The table below lists the Debye temperature, longitudinal speed of sound and shear modulus of 10 crystals of space group R3m that contain tin, all calculated with PET-OMAD-S in UPET 0.3.1.

```
crystal      elastic Debye temperature (K)  longitudinal speed of sound (km/s)  shear modulus (GPa)
SnTe                                191.46                               3.308                 21.7
Mg4SiSn3N8                          515.86                               6.742                 62.9
Cd2SnPb2Se5                         195.05                               3.347                 22.3
Sn4TeSeS6                           252.82                               3.741                 24.5
Cs4SnTeS3                           104.79                               2.084                  4.7
Si5Ge3Sn2                           308.07                               5.000                 29.7
CdSnBiSb                            124.62                               2.751                  9.8
Si3Sn                               358.73                               5.648                 34.5
Ge4SnPb4C                           172.12                               3.103                 18.1
CdSnSe2                             163.85                               3.163                 12.7
```

Of all the entries, Mg4SiSn3N8 comes out with the highest shear modulus (62.9 GPa) and Cs4SnTeS3 with the lowest shear modulus (4.7 GPa). Ranked by Debye temperature, the crystals appear in precisely the order they take when ranked by shear modulus.